Calculated densities of states near the Fermi level for crystals of space group P6/mmm

For 8 crystals of space group P6/mmm, densities of states near the Fermi level were calculated with LDA in CP2K. The table sums up what came out. We did not relax the structures in this step. That had already been done with r2SCAN. The mean atomic mass column is worked out from the formula and is not an output of the calculations.

| crystal | mean atomic mass (u) | DOS within 0.2 eV of the Fermi level (states/eV per atom) |
|---|---|---|
| TiB2 | 23.16 | 0.1 |
| VB2 | 24.19 | 0.4 |
| ZrB2 | 37.61 | 0.1 |
| MoB2 | 39.19 | 0.5 |
| Ti | 47.87 | 1.0 |
| LaNi5 | 72.06 | 1.1 |
| LaCo5 | 72.26 | 1.7 |
| LaCu5 | 76.11 | 0.7 |

Sorting by mean atomic mass mostly sorts by density of states near the Fermi level as well: crystals with a higher mean atomic mass generally show a higher density of states near the Fermi level. LaCu5 goes against this: its mean atomic mass is higher than that of LaNi5 (76.11 u against 72.06 u), yet its density of states near the Fermi level is lower (0.7 states/eV per atom against 1.1 states/eV per atom).